Results for crystals that contain lithium: band gap and mean nearest-neighbour distance

This memo covers 11 crystals that contain lithium. For each, band gap and mean nearest-neighbour distance were calculated with PBE, using SIESTA.

```
crystal,band gap (eV),mean nearest-neighbour distance (Å)
LiLaBi2 (P4/nmm),0.000,3.110
Li3AuI4 (I4/mmm),0.000,3.016
Li3Mg5 (Im-3m),0.000,3.004
BaNaLi4Si2 (P2_1/m),0.000,2.819
LiBiS2 (P4/mmm),0.000,2.738
SrLi4Se2Br2 (P4/mmm),2.760,2.654
Li4AsF (R-3m),1.283,2.192
KLiTa2O6 (Cmmm),2.098,2.143
NaLiVO2 (Cm),0.000,2.091
LiNbO3 (P6_3),3.140,1.936
LiLaW2O8 (I-4),3.973,1.919
```

LiLaBi2 has the largest mean nearest-neighbour distance in the table, at 3.110 Å. LiLaW2O8 has the smallest, at 1.919 Å. Sorting by mean nearest-neighbour distance roughly reverses the order by band gap. A larger mean nearest-neighbour distance mostly means a smaller band gap. The trend fails for SrLi4Se2Br2 and NaLiVO2. Of the two, SrLi4Se2Br2 has the larger mean nearest-neighbour distance, at 2.654 Å against 2.091 Å. Yet its band gap of 2.760 eV is larger than the 0.000 eV of NaLiVO2.